The following table reports calculated values of the ionisation energy and minimum direct gap for 11 sheets that contain magnesium, obtained at the r2SCAN level in the unnamed code.

| crystal | ionisation energy (eV) | minimum direct gap (eV) |
|---|---|---|
| MgCdCl4 | 8.31 | 4.988 |
| MgSnP2S6 | 5.90 | 2.641 |
| MgHgBr4 | 7.29 | 2.594 |
| MgAl2H8 | 8.18 | 5.498 |
| MgI2 | 6.70 | 4.500 |
| MgZnBr4 | 7.54 | 4.290 |
| MgB2H8 | 8.97 | 6.219 |
| MgSn2O3 | 5.07 | 2.602 |
| MgCdI4 | 6.67 | 3.014 |
| MgCdBr4 | 7.56 | 4.176 |
| Y2MgH8 | 7.08 | 3.197 |

The data suggest that the ionisation energy is generally higher in crystals whose minimum direct gap is larger. A counterexample is provided by MgCdI4, whose minimum direct gap is larger than that of MgHgBr4 (3.014 eV against 2.594 eV) while its ionisation energy is lower (6.67 eV against 7.29 eV). The comparison of MgI2 with MgCdBr4 also breaks the pattern: with 4.500 eV against 4.176 eV, MgI2 has the larger minimum direct gap of the two, while its ionisation energy (6.70 eV) is lower than that of MgCdBr4 (7.56 eV). Those 3 crystals in the table that contain hydrogen show a mean ionisation energy of 8.08 eV, the rest one of 6.88 eV. The comparison of MgHgBr4 and MgSn2O3 is instructive: their minimum direct gaps, 2.594 eV and 2.602 eV, nearly coincide, yet their ionisation energies of 7.29 eV and 5.07 eV are clearly apart.